Below are the degree of spin polarisation near the Fermi level, density of states near the Fermi level and net spin moment per atom for 13 crystals that contain aluminium. I obtained every value from PBE calculations run in VASP 6.6.1.

```
crystal             degree of spin polarisation (%)  DOS within 0.2 eV of the Fermi level (states/eV per atom)  net moment per atom (μB)
LaTiAl2O6 (R32)                              100.00                                                      0.300                     0.100
La2AlRuO6 (R-3)                               92.46                                                      0.471                     0.100
PrAlSn (I4_1md)                               82.71                                                      2.194                     0.819
Tb3Al (Cu3Au type)                            72.32                                                      4.191                     4.463
Gd3AlB (Pm-3m)                                61.37                                                      1.107                     4.337
La2AlFeS6 (P4/mmm)                            53.48                                                      0.596                     0.283
AlNi6Cu (P4/mmm)                              46.19                                                      1.073                     0.283
AlCoCu2 (Cmmm)                                45.00                                                      0.616                     0.352
La2AlFeO6 (R-3)                               32.28                                                      0.714                     0.500
AlCo (C2/m)                                   24.41                                                      0.691                     0.149
BaTiAl4Au4 (P4mm)                             11.24                                                      0.591                     0.092
Mn2Al4NiHg (Pmmm)                              6.46                                                      0.479                     0.534
AlFe3Mo3Ge (Pm)                                2.21                                                      0.790                     0.758
```

Among these results, LaTiAl2O6 has the lowest density of states near the Fermi level (0.300 states/eV per atom) and Tb3Al the highest density of states near the Fermi level (4.191 states/eV per atom). I see a general tendency for a higher density of states near the Fermi level to go with a larger net spin moment per atom. The trend fails for AlCo and Mn2Al4NiHg. AlCo leads in density of states near the Fermi level, 0.691 states/eV per atom to 0.479 states/eV per atom, and yet its net spin moment per atom of 0.149 μB is smaller than the 0.534 μB of Mn2Al4NiHg.

Some of these crystals exist only on paper, and calculations of this kind cannot show whether each of them can be made.